The following table covers 11 crystals that contain oxygen and gives their effective hole mass and band gap as calculated with PBE+D3(BJ) in the unnamed plane-wave code.

| crystal | hole mass (mₑ) | band gap (eV) |
|---|---|---|
| LiGeH3O3 (Pna2_1) | 2.815 | 3.56 |
| CdMoTeO6 (P-42_1m) | 1.823 | 3.09 |
| CsO (Immm) | 1.686 | 1.76 |
| Cs5RbO6 (Imm2) | 1.839 | 1.76 |
| MgSnO2 (Imma) | 0.474 | 1.63 |
| ZnSnO2 (Imma) | 0.940 | 1.34 |
| Mg3Sn5O8 (P4mm) | 1.378 | 1.03 |
| W3MoS6O2 (Cm) | 0.698 | 0.80 |
| W3MoO8 (Imm2) | 0.480 | 0.74 |
| CdSnO2 (P4mm) | 0.754 | 0.58 |
| WMoO4 (P-3m1) | 0.542 | 0.41 |

In general, where the band gap is larger, the effective hole mass is larger too. One exception is MgSnO2 compared with CdSnO2. Its band gap is larger (1.63 eV against 0.58 eV), while its effective hole mass is smaller (0.474 mₑ against 0.754 mₑ). Crystals that contain tungsten, 3 in all, average 0.65 eV in band gap, against 1.84 eV for the remainder.